# Crystals of space group P-1 and their calculated band gap, lattice parameter b and mean nearest-neighbour distance

We calculated the band gap, lattice parameter b and mean nearest-neighbour distance of 9 crystals of space group P-1 using PBE as implemented in the unnamed code, and the results are collected in the following table. Unlike the other columns, the mean atomic mass was obtained from the formula rather than from the calculations.

<table>
<tr><th>crystal</th><th>band gap (eV)</th><th>b (Å)</th><th>mean atomic mass (u)</th><th>mean nearest-neighbour distance (Å)</th></tr>
<tr><td>Li2BiAsCl12</td><td>0.450</td><td>6.83</td><td>45.20</td><td>2.44</td></tr>
<tr><td>LaMnFeIr2As12</td><td>0.382</td><td>7.36</td><td>90.19</td><td>2.44</td></tr>
<tr><td>Sc8Al2GaInN12</td><td>0.807</td><td>6.32</td><td>31.93</td><td>2.19</td></tr>
<tr><td>HfWO4</td><td>0.000</td><td>5.14</td><td>71.05</td><td>2.06</td></tr>
<tr><td>NaTaH3O</td><td>0.000</td><td>5.12</td><td>37.16</td><td>1.95</td></tr>
<tr><td>NaWH3O</td><td>0.000</td><td>5.01</td><td>37.64</td><td>1.91</td></tr>
<tr><td>LiNbH3O</td><td>0.000</td><td>5.12</td><td>19.81</td><td>1.90</td></tr>
<tr><td>In2AsO5</td><td>1.603</td><td>6.58</td><td>48.07</td><td>1.89</td></tr>
<tr><td>In2PO5</td><td>2.012</td><td>6.46</td><td>42.58</td><td>1.79</td></tr>
</table>

A larger band gap is mostly found in crystals whose lattice parameter b is also larger. This trend does not hold for every pair, however. Of LaMnFeIr2As12 and In2PO5, LaMnFeIr2As12 has the larger lattice parameter b (7.36 Å against 6.46 Å), yet its band gap (0.382 eV) is smaller than that of In2PO5 (2.012 eV).

Averaged over the 3 crystals that contain arsenic, the lattice parameter b is 6.92 Å, compared with 5.53 Å for the others. The lattice parameter b is largest for LaMnFeIr2As12 (7.36 Å) and smallest for NaWH3O (5.01 Å).